We calculate the volume per atom, formation energy and density of 9 crystals of space group Cm that contain sulfur with LDA, using VASP, and collect the values in the table below. We take the mean atomic mass directly from the formula rather than from the calculations.

| crystal | mean atomic mass (u) | volume per atom (Å³) | formation energy (eV/atom) | density (g/cm³) |
|---|---|---|---|---|
| Hg6Te3SeS2 | 144 | 29.545 | -0.160 | 8.100 |
| ZnHg3Te2SeS | 129 | 28.104 | -0.239 | 7.632 |
| Mo2SeS3 | 61 | 17.568 | -1.000 | 5.782 |
| Cd6Te3SeS2 | 100 | 28.860 | -0.469 | 5.756 |
| Zn6Te3SeS2 | 77 | 23.151 | -0.559 | 5.488 |
| GePbS3 | 75 | 23.878 | -0.312 | 5.230 |
| ZnCd2SeS2 | 72 | 23.096 | -0.678 | 5.192 |
| Sn2SeS3 | 69 | 22.570 | -0.479 | 5.059 |
| MgCu2SiSe3S | 56 | 20.189 | -0.602 | 4.611 |

The formation energy ranges from -1.000 eV/atom for Mo2SeS3 to -0.160 eV/atom for Hg6Te3SeS2. The formation energy and the volume per atom largely go together: a higher formation energy usually comes with a larger volume per atom. ZnHg3Te2SeS and Cd6Te3SeS2 go against this tendency: ZnHg3Te2SeS has the higher formation energy (-0.239 eV/atom against -0.469 eV/atom), yet its volume per atom is smaller (28.104 Å³ against 28.860 Å³). The 4 crystals that contain tellurium have a mean formation energy of -0.357 eV/atom, the others a mean of -0.614 eV/atom.

LDA usually gives volumes slightly smaller than measured, and so densities slightly too high.